Calculations with r2SCAN+rVV10 in VASP 6.6.1 gave outward shift of the neighbours and maximum shift of a host atom for 9 point defects in crystals that contain antimony. The results are listed below.

<table>
<tr><th>crystal</th><th>crystal structure</th><th>defect</th><th>mean outward shift of neighbours (Å)</th><th>max. shift of a host atom (Å)</th></tr>
<tr><td>GeBiSb3Te7</td><td>P3m1</td><td>Sb vacancy (site 2 of 3), cell of 35 atoms</td><td>0.01</td><td>0.21</td></tr>
<tr><td>GeBi3SbTe7</td><td>P3m1</td><td>Bi-on-Te antisite (site 2 of 7), cell of 36 atoms</td><td>-0.03</td><td>0.06</td></tr>
<tr><td>ScGeSbSe4</td><td>R3m</td><td>Se vacancy (next to 3 Sc), cell of 27 atoms</td><td>0.01</td><td>0.29</td></tr>
<tr><td>GeSb2Te4</td><td>R3m</td><td>Sb-on-Ge antisite, cell of 28 atoms</td><td>0.09</td><td>0.15</td></tr>
<tr><td>Al4Sb2AsP</td><td>R3m</td><td>Al vacancy (next to 1 P and 3 Sb), cell of 31 atoms</td><td>-0.23</td><td>0.33</td></tr>
<tr><td>Ge2Sb2Te5</td><td>P-3m1</td><td>Sb-on-Ge antisite, cell of 36 atoms</td><td>0.08</td><td>0.14</td></tr>
<tr><td>ScGe2SbTe5</td><td>P3m1</td><td>Sb-on-Sc antisite, cell of 36 atoms</td><td>0.10</td><td>0.28</td></tr>
<tr><td>SnSb2Te4</td><td>R-3m</td><td>Te vacancy (3-fold site), cell of 27 atoms</td><td>-0.10</td><td>0.12</td></tr>
<tr><td>GeBiSbTe4</td><td>R3m</td><td>Te vacancy (next to 3 Ge and 3 Sb), cell of 27 atoms</td><td>-0.07</td><td>0.24</td></tr>
</table>

The Al vacancy in Al4Sb2AsP has the largest maximum shift of a host atom in the table, 0.33 Å. The smallest maximum shift of a host atom belongs to the Bi-on-Te antisite in GeBi3SbTe7, with 0.06 Å. The maximum shift of a host atom and the outward shift of the neighbours show no clear relation in this table.